**Results for minimum direct gaps of crystals that contain oxygen**

The minimum direct gaps of 16 crystals that contain oxygen were calculated with G0W0@PBE by means of VASP. The values are reported in the table below. Prior to these calculations, the structures had been relaxed with PBE. No calculation enters the mean atomic mass, which is fixed by the formula of each crystal.

| crystal | structure | mean atomic mass (u) | minimum direct gap (eV) |
|---|---|---|---|
| SrHfO3 | Amm2 | 62.82 | 5.7 |
| LiNbO2 | P6_3/mmc | 32.96 | 2.4 |
| ZrSiO4 | I-4m2 | 30.55 | 5.4 |
| YGa2BiO6 | R3 | 53.33 | 4.3 |
| Li2MoSnO6 | R3 | 32.45 | 3.6 |
| SnSiO4 | P-6m2 | 35.13 | 5.6 |
| LiSbO2 | R-3m | 40.17 | 1.7 |
| LiO | P6_3/mmc | 11.47 | 5.1 |
| Ba2TeO | R-3m | 104.56 | 2.6 |
| TiSnPb2O6 | Pmm2 | 67.70 | 3.3 |
| SiGeN2O | Cc | 28.95 | 5.8 |
| SiSnN2O | Cc | 38.16 | 3.9 |
| ZrO2 | I4_1/amd | 41.07 | 5.8 |
| GaAgO2 | P6_3/mmc | 52.40 | 2.8 |
| TiSiO4 | I4_1md | 23.32 | 3.3 |
| ZrAlAg2BO6 | R3m | 40.07 | 2.0 |

The values of the minimum direct gap are scattered without apparent order when they are set against the mean atomic mass. The calculations do not establish that every one of these crystals can be made, and a number of them exist only on paper.